Table of minimum optical phonon frequency, volume per atom and maximum zone-centre phonon frequency without LO shift for crystals of space group P6_3mc

The table lists the minimum optical phonon frequency, volume per atom and maximum zone-centre phonon frequency without LO shift of 11 crystals of space group P6_3mc, which we calculate with PBE in SIESTA. We take the mean atomic mass from the formula, not from the calculations.

```
crystal   min. optical phonon at Γ (cm⁻¹)  volume per atom (Å³)  mean atomic mass (u)  max. phonon at Γ, no LO shift (cm⁻¹)
SiPb3                                14.1                  37.7                   162                                   253
Cd3Te2Se                             19.7                  33.6                   112                                   193
Zn3Te2Se                             24.6                  27.4                    88                                   238
NaHgP                                20.8                  25.6                    85                                   237
Mg3Te2Se                             32.9                  32.1                    68                                   311
SiGe3                                38.5                  23.4                    61                                   382
Zn2SeS                               45.1                  22.4                    60                                   325
NaCdP                                22.4                  25.6                    55                                   273
LiRuN                                49.4                  12.8                    41                                   638
TiSiC2                              100.3                  12.0                    25                                   782
SiC                                 192.1                  10.6                    20                                   905
```

The volume per atom is largest for SiPb3, at 37.7 Å³, and smallest for SiC, at 10.6 Å³. In most cases, a larger volume per atom goes with a higher mean atomic mass.

The tendency does not hold for NaCdP and SiGe3. Although NaCdP has the larger volume per atom of the two, 25.6 Å³ against 23.4 Å³, its mean atomic mass of 55 u is lower than the 61 u of SiGe3. For the remaining crystals the mean volume per atom is 21.3 Å³, while for the 3 that contain tellurium it is 31.0 Å³.

Volumes from PBE tend to be slightly larger than measured ones, which makes densities slightly too low.